Computed work function, density of states near the Fermi level and mean nearest-neighbour distance of films with (10-10) faces

Listed are 8 films with (10-10) faces with their work function, density of states near the Fermi level and mean nearest-neighbour distance, as calculated in VASP with PBE.

| crystal | crystal structure | film | work function (eV) | DOS within 0.2 eV of the Fermi level (states/eV per atom) | mean nearest-neighbour distance (Å) |
|---|---|---|---|---|---|
| WN(10-10) | – | 8 Å, W at the surface | 4.3 | 0.513 | 1.9848 |
| Hf3CN2(10-10) | P-3m1 | 5.6 Å | 3.8 | 0.501 | 2.0748 |
| Co2NiSi6(10-10) | P-3m1 | 9.8 Å | 4.9 | 0.440 | 2.2982 |
| TaCu(10-10) | R-3m | 4.0 Å | 4.2 | 0.926 | 2.5906 |
| IrTe2(10-10) | CdI2 type | 10.2 Å | 4.7 | 0.530 | 2.6121 |
| TiCuSb(10-10) | P6_3/mmc | 7.8 Å | 4.4 | 0.911 | 2.6657 |
| TiCuSn(10-10) | P6_3mc | 15.3 Å | 4.5 | 0.709 | 2.6706 |
| Cu3Au3Pb2Sb4(10-10) | – | 11 Å, Pb at the surface | 3.8 | 0.310 | 2.6993 |

Across these crystals, the density of states near the Fermi level showed no clear dependence on the work function.